Crystals of space group P-4m2 that contain oxygen: band gaps from calculations

For 9 crystals of space group P-4m2 that contain oxygen we calculated the band gaps with rSCAN in GPAW, and the table collects the results. We took the structures as relaxed with PBEsol and did not relax them again. The column with the mean atomic mass needs no calculation at all. You can read it off the formula.

| crystal | band gap (eV) | mean atomic mass (u) |
|---|---|---|
| NbAlO4 | 2.65 | 31 |
| ScNbO4 | 2.26 | 34 |
| ZrTiO4 | 2.80 | 34 |
| YNbO4 | 2.08 | 41 |
| ScTaO4 | 3.02 | 48 |
| LaNbO4 | 1.75 | 49 |
| LuNbO4 | 1.66 | 55 |
| YTaO4 | 2.82 | 56 |
| LuTaO4 | 2.43 | 70 |

Knowing the band gap of a crystal here doesn't let you guess its mean atomic mass. There is no clear pattern between them. The 5 crystals that contain niobium have a mean band gap of 2.08 eV. For the rest, the mean is 2.77 eV.